Elastic constant C12, volume per atom and elastic constant C44 of crystals of three elements

To get a feel for how such data can be read, we start from a table of 9 crystals of three elements. Their elastic constant C12, volume per atom and elastic constant C44 were calculated with SevenNet-l3i5 in SevenNet 0.13.0.

```
crystal    structure  C12 (GPa)  volume per atom (Å³)  C44 (GPa)
FeRhGe         P-62m      154.2                  14.5       58.5
LaAgO2          R-3m       60.1                  19.8        9.8
V6FePt          Pm-3      182.2                  13.1       57.8
V6NiSn          Pm-3      138.7                  14.0       45.3
Mn3Fe3Sn2      P-6m2      131.9                  13.7       51.2
HfWN2          P-6m2      318.9                  11.3       98.7
GeSnS2        P4/mmm       63.7                  22.7       16.2
Rh3Si2Se2       R-3m       66.3                  15.5       38.6
LaScIn6       P4/mmm       46.3                  25.3       14.9
```

If we sort the table by elastic constant C12, HfWN2 comes out on top with 318.9 GPa, and LaScIn6 sits at the bottom with 46.3 GPa. There is a clear trend between the elastic constant C12 and the elastic constant C44. On the whole, the crystals with a higher elastic constant C12 also show a higher elastic constant C44. We should not expect the rule to hold for every pair. For LaAgO2 and LaScIn6, the elastic constant C12 values are 60.1 GPa and 46.3 GPa, so LaAgO2 has the higher one, but the elastic constant C44 values are 9.8 GPa and 14.9 GPa, and the elastic constant C44 of LaAgO2 is lower.